For this exercise we calculated the Young's modulus, density and volume per atom of 13 crystals that contain niobium with PET-OMAD-S, using UPET, and collected the results in the table.

| crystal | structure | Young's modulus (GPa) | density (g/cm³) | volume per atom (Å³) |
|---|---|---|---|---|
| Ta3NbC4 | Pmmm | 384.05 | 12.944 | 10.96 |
| TaNbN2 | Pc | 480.81 | 11.744 | 10.67 |
| Hf2TiNb2N5 | I4mm | 377.98 | 10.264 | 10.69 |
| TaNb2C3 | P-3m1 | 361.64 | 10.131 | 11.00 |
| TaNb3N4 | P-6m2 | 476.73 | 10.036 | 10.67 |
| TiNbAl2W2C2 | P3m1 | 276.87 | 9.075 | 13.41 |
| NbN | rock salt | 434.63 | 8.455 | 10.50 |
| BaNbAg2Sb4 | P4mm | 36.71 | 7.832 | 24.73 |
| HfNb3Si4 | Pmm2 | 169.04 | 7.329 | 16.13 |
| Nb2V2CN3 | P4mm | 334.33 | 7.299 | 9.72 |
| ZrNb2RuSi4 | Pm | 223.76 | 6.759 | 15.06 |
| Ti3Nb3Si4 | Amm2 | 252.21 | 5.848 | 15.18 |
| NbAl12 | Im-3 | 92.36 | 3.152 | 16.89 |

The Young's modulus is highest for TaNbN2, at 480.81 GPa, and lowest for BaNbAg2Sb4, at 36.71 GPa. In most cases, the crystal with the larger volume per atom has the lower Young's modulus. The tendency does not hold for Ta3NbC4 and Nb2V2CN3. The volume per atom of Ta3NbC4 is larger, 10.96 Å³ against 9.72 Å³, but its Young's modulus, 384.05 GPa, is higher than that of Nb2V2CN3, 334.33 GPa. Among the crystals that contain nitrogen, 5 in number, the Young's modulus averages 420.90 GPa. The other crystals average 224.58 GPa.